A comparison of formation energy and volume per atom in crystals of space group P3m1 that contain carbon

The table gives calculated values of the formation energy and volume per atom for 10 crystals of space group P3m1 that contain carbon. The calculations were done in VASP with PBEsol.

```
crystal     formation energy (eV/atom)  volume per atom (Å³)
TaV2Si3C6                       -0.024                 11.20
NbCrC                           -0.276                 11.67
NbVC                            -0.486                 12.25
Si5GeSnC5                        0.199                 12.54
HfSi5SnC5                        0.120                 12.89
Hf2NbSiC4                       -0.059                 13.82
Si5Sn3C4                         0.511                 16.00
ZrTa5Ge3C3                       0.144                 16.92
GeSn5C4                          0.760                 18.34
TaSi3Ge3C                        0.199                 18.46
```

Looking at the formation energy, the two ends of the range are GeSn5C4 with 0.760 eV/atom and NbVC with -0.486 eV/atom. The volume per atom and the formation energy seem to follow each other: in most cases, a crystal with a larger volume per atom also has a higher formation energy. NbVC and TaV2Si3C6 go against this tendency. NbVC has the larger volume per atom of the two (12.25 Å³ against 11.20 Å³), but its formation energy (-0.486 eV/atom) is lower than that of TaV2Si3C6 (-0.024 eV/atom). Although the volume per atom of GeSn5C4 (18.34 Å³) is almost equal to that of TaSi3Ge3C (18.46 Å³), the formation energy differs clearly: 0.760 eV/atom against 0.199 eV/atom. The 3 crystals that contain niobium have a mean formation energy of -0.274 eV/atom, while the others have a mean formation energy of 0.273 eV/atom.